### Crystals of space group P4mm that contain sulfur and their density of states near the Fermi level and volume per atom

For 8 crystals of space group P4mm that contain sulfur, this entry gives density of states near the Fermi level and volume per atom as obtained from LDA calculations in CP2K. Only the formula is needed for the mean atomic mass, which is therefore not a result of the calculations.

| crystal | DOS within 0.2 eV of the Fermi level (states/eV per atom) | volume per atom (Å³) | mean atomic mass (u) |
|---|---|---|---|
| Cd4TeSeS2 | 0.2 | 22.184 | 90.0 |
| CuSnS2 | 0.3 | 19.149 | 61.6 |
| Co2SeS | 1.1 | 15.621 | 57.2 |
| Fe2SeS | 0.6 | 16.269 | 55.7 |
| Mn2SeS | 0.6 | 16.523 | 55.2 |
| CdCu3S4 | 0.3 | 18.260 | 53.9 |
| Cr2SeS | 0.8 | 16.709 | 53.8 |
| Na2Mn2CS | 0.6 | 17.174 | 33.3 |

Between Co2SeS, at 15.621 Å³, and Cd4TeSeS2, at 22.184 Å³, lie all other volumes per atom of the table. Crystals with a higher density of states near the Fermi level tend to have a smaller volume per atom. Cr2SeS runs against this tendency: its density of states near the Fermi level of 0.8 states/eV per atom is higher than that of Fe2SeS (0.6 states/eV per atom), yet its volume per atom, 16.709 Å³, is larger than the 16.269 Å³ of Fe2SeS.